Calculations were carried out with the unnamed code at the r2SCAN level for 6 cobalt-doped crystals that contain platinum. The substitution energy, distance to the site's neighbours and maximum atomic spin moment obtained are listed below.

| crystal | crystal structure | defect | substitution energy (eV) | mean distance to neighbours (Å) | max. spin moment of an atom (μB) |
|---|---|---|---|---|---|
| MnPt8 | I4/mmm | Co-doped, cell of 27 atoms | -0.15 | 2.746 | 4.1 |
| FeNiPt2 | P4/mmm | Co-doped, cell of 32 atoms | 0.56 | 2.676 | 3.5 |
| Ti2PdPt9 | P4/mmm | Co-doped, cell of 24 atoms | 0.43 | 2.716 | 2.0 |
| AlCu3Pt4 | I4/mmm | Co-doped, cell of 32 atoms | 0.93 | 2.656 | 2.0 |
| Cu3Pt | Cu3Au type | Co-doped, cell of 32 atoms | 1.10 | 2.564 | 1.9 |
| PtMo3 | Pm-3n | Co-doped, cell of 32 atoms | 0.80 | 2.734 | 1.9 |

Where the maximum atomic spin moment is larger, the substitution energy is mostly lower. Co-doped FeNiPt2 goes against this: its maximum atomic spin moment is larger than that of Co-doped Ti2PdPt9 (3.5 μB against 2.0 μB), yet its substitution energy is higher (0.56 eV against 0.43 eV).

The energies given are for neutral defects, with atoms taken from or given to the pure elements.